**Computed maximum shift of a host atom and outward shift of the neighbours of selected point defects in crystals that contain hafnium**

We calculated the maximum shift of a host atom and outward shift of the neighbours of 14 point defects in crystals that contain hafnium with PET-OMat-S, using UPET. The results are summarized in the table.

```
crystal    crystal structure                                                                               defect  max. shift of a host atom (Å)  mean outward shift of neighbours (Å)
Hf2Ti3CN4                R3m                                                    N-on-C antisite, cell of 40 atoms                          0.018                                  0.01
HfMo2            cubic Laves                                                  Mo-on-Hf antisite, cell of 24 atoms                          0.025                                 -0.02
ZrHf5N6                P-62m                                                          N vacancy, cell of 35 atoms                          0.050                                  0.02
ZrHfN2                P4/mmm                                                         Zr vacancy, cell of 31 atoms                          0.057                                  0.04
Hf2SiSnO8              I-4m2                                    Sn-on-Hf antisite (8-fold site), cell of 24 atoms                          0.073                                  0.02
HfSi2                   Cmcm                                 Si vacancy (next to 4 Hf and 4 Si), cell of 29 atoms                          0.074                                  0.01
HfTi3CN3                 R3m  N vacancy (site 3 of 3), +4.5% biaxial strain in the (0001) plane, cell of 31 atoms                          0.090                                  0.06
Hf2Ta3C5                C2/m                                           Ta vacancy (site 2 of 2), cell of 29 atoms                          0.133                                  0.07
HfNi5                  F-43m                                   Hf-on-Ni antisite (16-fold site), cell of 24 atoms                          0.151                                  0.03
ZrHfV4                 F-43m                                                         Hf vacancy, cell of 23 atoms                          0.159                                  0.09
HfZn2            cubic Laves                                                         Hf vacancy, cell of 23 atoms                          0.168                                 -0.01
HfSiC2                   R3m                                                         Hf vacancy, cell of 27 atoms                          0.257                                  0.05
HfTiV2O8                Cmm2                                            V vacancy (site 1 of 2), cell of 23 atoms                          0.295                                  0.17
HfNb2O6             P4_2/mnm                                                         Hf vacancy, cell of 35 atoms                          0.395                                  0.16
```

In most cases, a crystal whose maximum shift of a host atom is larger also has a larger outward shift of the neighbours. The trend does not hold for the Hf vacancy in HfZn2 and the Zr vacancy in ZrHfN2. Although the Hf vacancy in HfZn2 has a larger maximum shift of a host atom (0.168 Å versus 0.057 Å), its outward shift of the neighbours is smaller, at -0.01 Å compared with 0.04 Å. The 3 crystals that contain oxygen have a mean outward shift of the neighbours of 0.12 Å, while the others have a mean of 0.03 Å. The largest outward shift of the neighbours in the table belongs to the V vacancy in HfTiV2O8, at 0.17 Å, and the smallest to the Mo-on-Hf antisite in HfMo2, at -0.02 Å.